The numbers below are calculated, not measured. They give lattice parameter a, lattice parameter b and density for 18 crystals of space group F222 that contain silicon, from PET-MAD-S 1.6 runs in UPET 0.3.1. The mean atomic mass only depends on the formula. It isn't one of the calculated values.

| crystal | a (Å) | mean atomic mass (u) | b (Å) | density (g/cm³) |
|---|---|---|---|---|
| ZrTaSi4 | 4.935 | 64.1 | 8.47 | 6.957 |
| HfTiSi2Ge2 | 5.049 | 71.3 | 8.61 | 7.426 |
| ZrTiSi2Ge2 | 5.077 | 56.8 | 8.70 | 5.793 |
| HfTiSi4 | 4.926 | 56.4 | 8.41 | 6.224 |
| TiNbSi4 | 4.782 | 42.2 | 8.29 | 4.930 |
| TiWSi2Ge2 | 4.774 | 72.2 | 8.66 | 8.293 |
| ZrWSi4 | 4.809 | 64.6 | 8.33 | 7.284 |
| ZrTiSi4 | 4.952 | 41.9 | 8.49 | 4.538 |
| TiWSi4 | 4.634 | 57.3 | 8.11 | 7.055 |
| TiVSi2Ge2 | 4.779 | 50.0 | 8.27 | 5.898 |
| TiTaSi2Ge2 | 4.866 | 71.7 | 8.42 | 7.941 |
| TiMoSi2Ge2 | 4.768 | 57.5 | 8.35 | 6.653 |
| NbNiSi4 | 4.589 | 44.0 | 8.01 | 5.433 |
| NbWSi4 | 4.638 | 64.8 | 8.16 | 7.780 |
| TiTaSi4 | 4.771 | 56.9 | 8.27 | 6.700 |
| TiSiGe | 4.903 | 49.5 | 8.43 | 5.545 |
| TiNbSi2Ge2 | 4.911 | 57.0 | 8.50 | 6.266 |
| HfWSi4 | 4.785 | 79.1 | 8.27 | 9.060 |

The lattice parameter b ranges from 8.01 Å for NbNiSi4 to 8.70 Å for ZrTiSi2Ge2. Lattice parameter a and lattice parameter b tend to go together. Where the lattice parameter a is larger, the lattice parameter b is usually larger too. HfTiSi4 and TiWSi2Ge2 go against this. HfTiSi4 has the larger lattice parameter a of the two (4.926 Å against 4.774 Å), but its lattice parameter b is smaller: 8.41 Å against 8.66 Å. The series TiVSi2Ge2 8.27 Å, TiNbSi2Ge2 8.50 Å, TiTaSi2Ge2 8.42 Å changes just one element, down a group. Here the lattice parameter b neither rises nor falls steadily. Group the crystals by whether they contain germanium. The 8 that do have a mean lattice parameter b of 8.49 Å. The others come to 8.28 Å.